### Computed density and volume per atom for crystals of two elements

For 12 crystals of two elements, the table lists density and volume per atom. These are calculated values, obtained with PBE in the unnamed code. The mean atomic masses come straight from the chemical formulae rather than from the calculations.

```
crystal              density (g/cm³)  volume per atom (Å³)  mean atomic mass (u)
CsCl3 (Cu3Au type)              3.16                 31.39                  59.8
Be2Bi (cubic Laves)             7.57                 16.60                  75.7
Sc3Cl2 (P-3m1)                  2.94                 23.24                  41.2
Rh3N (Cu3Au type)              10.41                 12.87                  80.7
Cu3Sn2 (P-3m1)                  7.22                 19.68                  85.6
K3H (I4/mmm)                    0.96                 51.28                  29.6
SnTe (Cccm)                     4.82                 42.41                 123.2
Sr3Ag (Cu3Au type)              3.75                 41.03                  92.7
BiSb4 (R-3m)                    7.43                 31.09                 139.2
W2Mo (P-3m1)                   16.02                 16.01                 154.5
Hf2Ti (P6/mmm)                 10.91                 20.53                 134.9
Mo2Te (P6/mmm)                  8.64                 20.46                 106.5
```

On the whole, crystals with a larger volume per atom have a lower density, though not without exceptions. Take SnTe and Sc3Cl2, which do not fit: the volume per atom of SnTe is larger (42.41 Å³, against 23.24 Å³ for Sc3Cl2), whilst its density is higher (4.82 g/cm³, against 2.94 g/cm³). SnTe takes up more room per atom than Sc3Cl2 and yet is denser. That is entirely down to its heavier atoms, with a mean atomic mass of 123.2 u against 41.2 u.

As is usual with PBE, volumes come out a little larger than measured, which makes the densities slightly too low.